**Screening crystals that contain iron by degree of spin polarisation near the Fermi level and net spin moment per atom**

The table below lists the degree of spin polarisation near the Fermi level and net spin moment per atom of 13 crystals that contain iron, calculated with AM05 in Quantum ESPRESSO. Before these calculations, all structures were relaxed with a different method, PBEsol.

```
crystal             degree of spin polarisation (%)  net moment per atom (μB)
Fe2RuBiO6 (R3)                                82.53                     0.099
FeNiPd2 (P2/m)                                69.46                     1.097
FeCo2Ni (P2/m)                                62.44                     1.617
FeNiPt2 (P2/m)                                59.75                     1.080
FeNi3 (Cu3Au type)                            57.38                     1.160
FeCo (R-3m)                                   50.23                     2.038
FeSbO3 (R3c)                                  47.33                     0.981
Fe3Co5 (Pm)                                   43.68                     1.952
AlFe6Ge2 (P-62m)                              42.20                     1.350
Fe4Te3Se (P-6m2)                              26.74                     0.863
Fe3Pt5 (Pm)                                   26.29                     1.236
Fe3PtB2 (Fmm2)                                22.05                     1.021
VFeC (P3m1)                                    1.54                     0.265
```

Set against the degree of spin polarisation near the Fermi level, the net spin moment per atom of these crystals shows no evident trend. Of all the crystals in the table, FeCo has the largest net spin moment per atom (2.038 μB) and Fe2RuBiO6 has the smallest net spin moment per atom (0.099 μB). Averaged over the 3 crystals that contain cobalt, the net spin moment per atom is 1.869 μB. For the remaining crystals the mean is 0.915 μB.